**Point defects in crystals that contain tantalum: change in volume per atom and distance to the site's neighbours**

Below are 19 point defects in crystals that contain tantalum. For each one the change in volume per atom and distance to the site's neighbours were calculated with PBEsol, using GPAW.

```
crystal     crystal structure                                            defect  change in volume (%)  mean distance to neighbours (Å)
TaAgS3                   Pnma                                            25% Ca                   5.0                            2.736
ScTaH2                   Pmmm  25% Bi, −0.75% biaxial strain in the (001) plane                   4.5                            2.450
Ta3CN2                   Imm2                                            25% Si                   4.4                            2.381
TaNbO5                     Pm                                            10% Cl                   1.7                            2.419
TaNbAl6                  C2/m                        Hg-doped, cell of 24 atoms                   1.4                            2.858
TiTaMo2Si8               C222                                          12.5% Ga                   1.4                            2.672
Ta3Nb2C5                 C2/m                                          16.7% Hf                   1.0                            2.254
TaSi2                  P6_222                                          11.1% Hf                   1.0                            2.723
Ta2Cu3                 I4/mmm                        Zn-doped, cell of 25 atoms                   0.5                            2.681
Ba2TiTaO6              P4/mmm                                           8.33% N                   0.3                            1.968
TaW                      Cmmm                                            25% Mo                  −0.2                            2.777
TaC                 rock salt                        Rh-doped, cell of 32 atoms                  −0.3                            2.219
TaNb3As2P2                 Cm                        Ti-doped, cell of 24 atoms                  −0.3                            2.535
Ta3Fe                   Fm-3m                         V-doped, cell of 32 atoms                  −0.8                            2.691
TaNb3P4                    Cm                                          11.1% Mo                  −0.9                            2.490
TaAs2                    C2/m                                           12.5% P                  −1.4                            2.659
Ta                        bcc                                          12.5% Mo                  −1.8                            2.826
TaSiC2                   P3m1                                           16.7% V                  −1.9                            1.956
TaSi4C5                  Imm2                                             25% P                  −2.1                            1.819
```

There is no clear connection between the distance to the site's neighbours and the change in volume per atom in these data. On average, the distance to the site's neighbours is 2.126 Å for the crystals that contain carbon, of which there are 5. It is 2.606 Å for the rest. A similar distance to the site's neighbours does not mean a similar change in volume per atom. ScTaH2 with 25% Bi and TaNb3P4 with 11.1% Mo show this. Their distance to the site's neighbours values are 2.450 Å and 2.490 Å. Their change in volume per atom values are 4.5 % and −0.9 %. The distance to the site's neighbours ranges from 1.819 Å for TaSi4C5 with 25% P to 2.858 Å for Hg-doped TaNbAl6.